Crystals of four elements compared by band gap, volume per atom and formation energy

We calculated the band gap, volume per atom and formation energy of 12 crystals of four elements with HSE06, using the unnamed code, and list them in the table.

<table>
<tr><th>crystal</th><th>structure</th><th>band gap (eV)</th><th>volume per atom (Å³)</th><th>formation energy (eV/atom)</th></tr>
<tr><td>TaAl2N3O</td><td>Immm</td><td>0.00</td><td>11.924</td><td>-0.445</td></tr>
<tr><td>Y3Sc2GaN6</td><td>C2/m</td><td>1.46</td><td>12.704</td><td>-1.513</td></tr>
<tr><td>TiAl2NiCu4</td><td>Pmmm</td><td>0.00</td><td>12.942</td><td>-0.122</td></tr>
<tr><td>Ba3Ti2SnO9</td><td>P-3m1</td><td>4.10</td><td>13.033</td><td>-2.904</td></tr>
<tr><td>NiPtSiGe</td><td>Pmn2_1</td><td>0.00</td><td>14.155</td><td>-0.561</td></tr>
<tr><td>KBaHf2O6</td><td>Fm-3m</td><td>0.00</td><td>14.458</td><td>-2.918</td></tr>
<tr><td>Zr2Ti2SiGe</td><td>P4mm</td><td>0.00</td><td>18.015</td><td>-0.462</td></tr>
<tr><td>Zr4Ti4CdAg3</td><td>I4mm</td><td>0.00</td><td>19.433</td><td>-0.050</td></tr>
<tr><td>Gd4BiSbO4</td><td>Pmmn</td><td>0.00</td><td>20.613</td><td>-2.747</td></tr>
<tr><td>InCuTeS</td><td>P1</td><td>0.47</td><td>25.729</td><td>-0.475</td></tr>
<tr><td>GeSn2Te3Se</td><td>Cm</td><td>0.00</td><td>30.196</td><td>-0.164</td></tr>
<tr><td>CdAu2SnTe4</td><td>I-42m</td><td>0.00</td><td>33.232</td><td>-0.250</td></tr>
</table>

The largest volume per atom belongs to CdAu2SnTe4 (33.232 Å³) and the smallest to TaAl2N3O (11.924 Å³). For these crystals, there is no evident connection between the band gap and the volume per atom. The mean volume per atom is 29.719 Å³ for the 3 crystals that contain tellurium and 15.253 Å³ for those that do not.